This table covers 7 crystals of space group P2_1. Listed are lattice parameter b and effective electron mass, calculated at the r2SCAN level with GPAW.

| crystal | b (Å) | electron mass (mₑ) |
|---|---|---|
| NaAgGeS3 | 6.2410 | 0.32 |
| LiAgGeS3 | 6.2988 | 0.37 |
| KAgGeS3 | 6.0208 | 0.46 |
| SiCO4 | 7.4537 | 0.55 |
| Ge2PN3 | 5.8916 | 0.57 |
| ZrGeO4 | 4.8131 | 0.58 |
| ZrHfO4 | 5.1998 | 1.46 |

ZrHfO4 has the largest effective electron mass, 1.46 mₑ, and NaAgGeS3 the smallest, 0.32 mₑ. Crystals with a larger effective electron mass mostly have a smaller lattice parameter b. The tendency does not hold for SiCO4 and NaAgGeS3. With effective electron mass values of 0.55 mₑ and 0.32 mₑ, the lattice parameter b of SiCO4 is larger: 7.4537 Å against 6.2410 Å. The 3 entries that contain oxygen have an average effective electron mass of 0.86 mₑ, compared with 0.43 mₑ for all other entries. In the series LiAgGeS3 0.37 mₑ, NaAgGeS3 0.32 mₑ, KAgGeS3 0.46 mₑ, only one element changes, but effective electron mass neither rises nor falls throughout. Whether each of these crystals can actually be made is not settled by calculations of this kind. Some of them exist only on paper.